For 13 crystals of space group P-6m2 that contain oxygen, we calculated lattice parameter a and density of states near the Fermi level with PBEsol in Quantum ESPRESSO. The results are in the table. Calculations like these cannot tell whether each crystal can be made. Some of them exist only on paper.

| crystal | a (Å) | DOS within 0.2 eV of the Fermi level (states/eV per atom) |
|---|---|---|
| Ru2GeO | 2.854 | 1.04 |
| Ru2SiO | 2.807 | 0.95 |
| Ru2CO | 2.779 | 0.89 |
| ZnFeO2 | 3.425 | 0.70 |
| Ti2GeO3 | 2.848 | 0.66 |
| Li2ZrMoO4 | 2.932 | 0.64 |
| Li2HfMoO4 | 2.914 | 0.64 |
| Hf2GeO3 | 3.037 | 0.60 |
| Sc2MnSO3 | 3.344 | 0.26 |
| CuScO2 | 3.618 | 0.26 |
| Na2NbCuO4 | 3.450 | 0.21 |
| Li2TaAgO4 | 3.500 | 0.19 |
| Sc2CO | 3.764 | 0.08 |

Where the lattice parameter a is larger, the density of states near the Fermi level is usually lower. Not all crystals follow this. ZnFeO2 has a larger lattice parameter a than Li2ZrMoO4, 3.425 Å against 2.932 Å. Its density of states near the Fermi level, 0.70 states/eV per atom, is still higher than the 0.64 states/eV per atom of Li2ZrMoO4.